### Exercise: static permittivity, mean nearest-neighbour distance, effective electron mass and electronic permittivity for a set of crystals that contain magnesium

The table below listed the static permittivity, mean nearest-neighbour distance, effective electron mass and electronic permittivity of 10 crystals that contain magnesium, all calculated with r2SCAN in the unnamed plane-wave code.

| crystal | static relative permittivity | mean nearest-neighbour distance (Å) | electron mass (mₑ) | electronic relative permittivity |
|---|---|---|---|---|
| MgZn3Te2Se2 (C2) | 9 | 2.53 | 0.1 | 6.5 |
| MgZn4S5 (Imm2) | 8 | 2.34 | 0.2 | 5.1 |
| MgZn4S2O3 (Cm) | 9 | 2.05 | 0.2 | 4.7 |
| Mg4BeSe5 (I-4) | 7 | 2.41 | 0.2 | 4.5 |
| CaMg2ZnCd2O6 (Cm) | 8 | 2.02 | 0.3 | 3.8 |
| Mg5Zn2O7 (C2/m) | 13 | 2.09 | 0.3 | 3.4 |
| Mg4SiSnO8 (F-43m) | 9 | 1.87 | 0.4 | 3.2 |
| Sr2CaMgF8 (I4/mmm) | 12 | 2.30 | 0.6 | 2.2 |
| Mg3ZnF8 (Immm) | 6 | 1.99 | 0.5 | 2.1 |
| MgHfF6 (R-3) | 5 | 1.98 | 0.6 | 1.9 |

The largest mean nearest-neighbour distance in the table belonged to MgZn3Te2Se2, at 2.53 Å, while Mg4SiSnO8 had the smallest mean nearest-neighbour distance, at 1.87 Å. As a rule, though not without exceptions, the crystals with the higher electronic permittivity were also those with the larger mean nearest-neighbour distance. One exception was CaMg2ZnCd2O6. Its electronic permittivity of 3.8 was higher than the 2.2 of Sr2CaMgF8, but its mean nearest-neighbour distance of 2.02 Å was smaller than the 2.30 Å of Sr2CaMgF8.